This section treats 9 crystals of space group P-6m2. The table gives their minimum direct gap and effective hole mass, each computed with PBE in SIESTA.

| crystal | minimum direct gap (eV) | hole mass (mₑ) |
|---|---|---|
| Mn2BiBr | 0.388 | 0.4 |
| Tl3Br2Cl | 2.243 | 0.4 |
| Ca2BiBr | 0.317 | 0.2 |
| Mg3Te2Se | 1.065 | 0.4 |
| BaLa3P3S | 1.115 | 0.4 |
| BaLa3Sb3S | 1.026 | 0.3 |
| Y2AlGaO6 | 3.005 | 1.2 |
| Al2CuAuO4 | 2.060 | 0.5 |
| KPbCO3F | 3.723 | 0.7 |

A larger minimum direct gap tends to go with a larger effective hole mass in this table. Tl3Br2Cl and Al2CuAuO4 depart from the trend. With a minimum direct gap of 2.243 eV, Tl3Br2Cl exceeds Al2CuAuO4 (2.060 eV), yet the effective hole mass of Tl3Br2Cl, 0.4 mₑ, is smaller than that of Al2CuAuO4, 0.5 mₑ. If we separate the 3 crystals that contain oxygen from the rest, their mean effective hole mass is 0.8 mₑ, against 0.4 mₑ for the remainder. The effective hole mass spans a range from 0.2 mₑ for Ca2BiBr to 1.2 mₑ for Y2AlGaO6.